For 12 crystals that contain tantalum, I calculated the formation energy, bulk modulus and shear modulus with PET-OMAD-S as implemented in UPET. The results are collected in the following table.

```
crystal	structure	formation energy (eV/atom)	bulk modulus (GPa)	shear modulus (GPa)
Ta2WC3	C2/m	-0.394	326.9	151
Ta5WN6	Pmm2	-1.202	325.9	198
TaNbN2	Pc	-1.294	306.4	194
Hf4Ta2CN5	P-3m1	-1.536	261.0	147
ZrTaN2	P-6	-1.509	256.7	152
TaW2Mo3N6	P3m1	-0.364	254.4	51
Ta2VMoC2	P3m1	-0.497	238.2	102
Ti2TaNbRu4	P4/mmm	-0.493	228.8	73
TiTa5Si3C3	Cm	-0.465	198.4	72
Ta8W	I4/mmm	-0.015	183.5	30
Ta3As2P	Cmcm	-0.619	178.1	104
Hf2TaNbSi4	Pmmm	-0.429	154.3	52
```

I obtain the highest formation energy for Ta8W, with -0.015 eV/atom, and the lowest for Hf4Ta2CN5, with -1.536 eV/atom. Looking at the formation energies and shear moduli together, a higher formation energy is mostly accompanied by a lower shear modulus. The tendency does not hold for Ta2WC3 and Ta2VMoC2. The formation energy of Ta2WC3 is higher (-0.394 eV/atom, against -0.497 eV/atom for Ta2VMoC2). Its shear modulus is higher (151 GPa, against 102 GPa). I find a mean formation energy of -1.181 eV/atom for the 5 crystals that contain nitrogen, and -0.416 eV/atom for the rest.